## Table of ionisation energy, mean nearest-neighbour distance and band gap for films that contain thorium

For 9 films that contain thorium, the ionisation energy, mean nearest-neighbour distance and band gap were calculated with PBEsol using the unnamed code, and the results are collected below.

```
crystal         crystal structure    film  ionisation energy (eV)  mean nearest-neighbour distance (Å)  band gap (eV)
ThAgPO(100)                P4/nmm   4.0 Å                   4.024                                2.370           0.16
Th2CeO6(001)                 Immm   5.8 Å                   4.157                                2.312           1.58
ThSbTe(100)                P4/nmm   8.8 Å                   4.232                                3.114           0.28
ThBaTe4(110)                 C2/m  11.4 Å                   4.836                                3.060           1.16
ThSO(100)                  P4/nmm   5.9 Å                   5.350                                2.454           2.39
ThS2(001)                    Pnma   4.3 Å                   6.840                                2.760           3.02
ThHfSi2O8(100)              I-4m2   6.9 Å                   7.099                                1.732           4.06
ThNa2F6(10-10)              P-62m   5.2 Å                   7.568                                2.249           6.28
ThCl4(110)               I4_1/amd  11.9 Å                   8.150                                2.674           3.70
```

The largest band gap in the table belongs to ThNa2F6(10-10) (6.28 eV), the smallest band gap to ThAgPO(100) (0.16 eV). A larger band gap mostly goes with a higher ionisation energy, though not in every case. Compared with ThSbTe(100), Th2CeO6(001) has a larger band gap (1.58 eV versus 0.28 eV) and yet a lower ionisation energy (4.157 eV versus 4.232 eV).